What follows are 12 crystals that contain silicon with their volume per atom and minimum direct gap. Every value comes from our own LDA calculations in VASP. LDA usually gives volumes slightly smaller than measured, and so densities slightly too high. These results do not show whether all the crystals here can be made. Some of them exist only on paper.

```
crystal	volume per atom (Å³)	minimum direct gap (eV)
SiGeP2 (P3m1)	22.55	1.026
Si3Ge5 (R3m)	21.23	0.534
TiSi3O8 (P3)	17.35	4.419
SiO2 (P4_12_12)	14.10	5.505
Si3GeO8 (C2)	13.88	4.810
SiGe3O8 (C2)	13.77	3.502
Y2Si3O9 (P6_3/mcm)	12.95	4.752
RuSi (P2_13)	12.75	0.315
Sc4ZrHfSi2O14 (Cm)	12.62	4.622
CrSi2 (P6_422)	11.41	0.507
ZrHfSi2O8 (C222)	11.10	3.695
HfSiGeSnO8 (P-1)	10.22	2.323
```

The largest volume per atom belongs to SiGeP2, with 22.55 Å³, and the smallest volume per atom to HfSiGeSnO8, with 10.22 Å³. Plotting the minimum direct gap against the volume per atom for this set gives no clear pattern. The volume per atom barely differs between Y2Si3O9 (12.95 Å³) and RuSi (12.75 Å³). The minimum direct gap does: 4.752 eV against 0.315 eV. For the 3 entries that contain hafnium, the mean volume per atom comes to 11.31 Å³. For all other entries it is 15.55 Å³.